Computed ionisation energy, minimum direct gap and mean nearest-neighbour distance across films with (001) faces that contain oxygen

Calculated with PBEsol in VASP, the ionisation energy, minimum direct gap and mean nearest-neighbour distance of 11 films with (001) faces that contain oxygen are collected in the table below.

| crystal | crystal structure | film | ionisation energy (eV) | minimum direct gap (eV) | mean nearest-neighbour distance (Å) |
|---|---|---|---|---|---|
| SiO2(001) | P4_32_12 | 7.0 Å | 8.1 | 3.58 | 1.5851 |
| BeO(001) | P4_2/mnm | 12.1 Å | 7.0 | 5.50 | 1.5915 |
| Al2Ge2O7(001) | C2/c | 4.6 Å | 6.6 | 3.29 | 1.7010 |
| LiAlO2(001) | P4_12_12 | 11.0 Å | 6.3 | 3.84 | 1.7716 |
| TiO2(001) | rutile | 5.9 Å | 6.9 | 2.72 | 1.7925 |
| HfGeO4(001) | I4_1/a | 7.8 Å | 7.6 | 3.90 | 1.8324 |
| GeSnO4(001) | P2_1/c | 10.2 Å | 7.3 | 1.00 | 1.8797 |
| HfSnO4(001) | P2_1/c | 8.0 Å | 6.6 | 2.34 | 2.0025 |
| Mg2ZnO3(001) | Immm | 13.5 Å | 4.4 | 1.44 | 2.0599 |
| ZnO(001) | rock salt | 8.5 Å | 5.2 | 2.21 | 2.1228 |
| HfSO(001) | P2_13 | 8.4 Å | 5.1 | 2.35 | 2.1347 |

Crystals with a higher ionisation energy mostly have a smaller mean nearest-neighbour distance, though not in every case. Compare GeSnO4(001) with Al2Ge2O7(001). The ionisation energy of GeSnO4(001) is higher (7.3 eV against 6.6 eV), yet its mean nearest-neighbour distance (1.8797 Å) is larger than that of Al2Ge2O7(001) (1.7010 Å). The highest ionisation energy in the table belongs to SiO2(001) (8.1 eV), the lowest to Mg2ZnO3(001) (4.4 eV).